Table of ionisation energy and band gap for films with (11-20) faces that contain tellurium

With Quantum ESPRESSO, the ionisation energy and band gap were computed at the PBEsol level for 10 films with (11-20) faces that contain tellurium, which are collected in the following table.

\begin{tabular}{lrrrr}
\hline
crystal & crystal structure & film & ionisation energy (eV) & band gap (eV) \\
\hline
Mg2TeSe(11-20) & – & 9 Å, Se at the surface & 6.094 & 2.6 \\
AuAsTe2(11-20) & P3m1 & 7.0 Å & 4.645 & 0.2 \\
HgCdTe2(11-20) & R3m & 4.6 Å & 5.169 & 1.6 \\
Sc2Ni2SnTe(11-20) & R3m & 4.3 Å & 3.825 & 0.2 \\
Ge2SnTe2Se(11-20) & P3m1 & 6.3 Å & 4.646 & 0.3 \\
ZnCd2Te3(11-20) & P3m1 & 6.7 Å & 5.242 & 1.6 \\
Zn3Te2S(11-20) & P3m1 & 4.1 Å & 5.603 & 2.6 \\
Cd4HgTe5(11-20) & R3m & 9.2 Å & 5.206 & 1.2 \\
Cd2TeS(11-20) & – & 8 Å, Te at the surface & 5.644 & 1.8 \\
CdSnTeSe(11-20) & R3m & 6.4 Å & 4.880 & 1.3 \\
\hline
\end{tabular}

The 3 crystals that contain tin have a mean band gap of 0.6 eV, the remaining ones a mean of 1.7 eV. In general, a higher ionisation energy goes with a larger band gap in this table, although the relation does not hold for every pair. One deviation is found for Cd4HgTe5(11-20) and HgCdTe2(11-20). The ionisation energy is 5.206 eV for Cd4HgTe5(11-20) and 5.169 eV for HgCdTe2(11-20), while the band gap is 1.2 eV and 1.6 eV, so the band gap of Cd4HgTe5(11-20) is smaller despite its higher ionisation energy.